The table lists the distance to the site's neighbours, change in volume per atom and density of states near the Fermi level of 9 point defects in crystals that contain aluminium, as calculated with HSE06 in the unnamed code.

| crystal | crystal structure | defect | mean distance to neighbours (Å) | change in volume (%) | DOS within 0.4 eV of the Fermi level (states/eV per atom) |
|---|---|---|---|---|---|
| AlCo2Si2 | P-3m1 | In-doped, cell of 45 atoms | 2.45 | 1.596 | 0.24 |
| Al2Cu | I4/mcm | 12.5% V | 2.57 | 1.127 | 0.34 |
| Al2Pt | antifluorite | 6.25% Zn | 2.62 | 0.244 | 0.31 |
| MnAl2Si | P6_3/mmc | Sn-doped, cell of 32 atoms | 2.74 | 1.532 | 0.28 |
| Al | I4/mmm | 6.25% Ir | 2.78 | -3.818 | 0.34 |
| AlCu | C2/m | 20% Hg | 2.79 | 5.108 | 0.20 |
| NbAl3 | I4/mmm | 3.7% In | 2.88 | 1.129 | 0.13 |
| Nb2AlC | P6_3/mmc | 12.5% Sn | 3.00 | 1.034 | 0.29 |
| Ti2AlC | P6_3/mmc | 25% Sn | 3.01 | 1.782 | 0.27 |

Where the change in volume per atom is larger, the density of states near the Fermi level is mostly lower. This tendency is not followed by Ti2AlC with 25% Sn and NbAl3 with 3.7% In. Although Ti2AlC with 25% Sn has the larger change in volume per atom (1.782 %, compared with 1.129 % for NbAl3 with 3.7% In), its density of states near the Fermi level of 0.27 states/eV per atom is higher than the 0.13 states/eV per atom of NbAl3 with 3.7% In.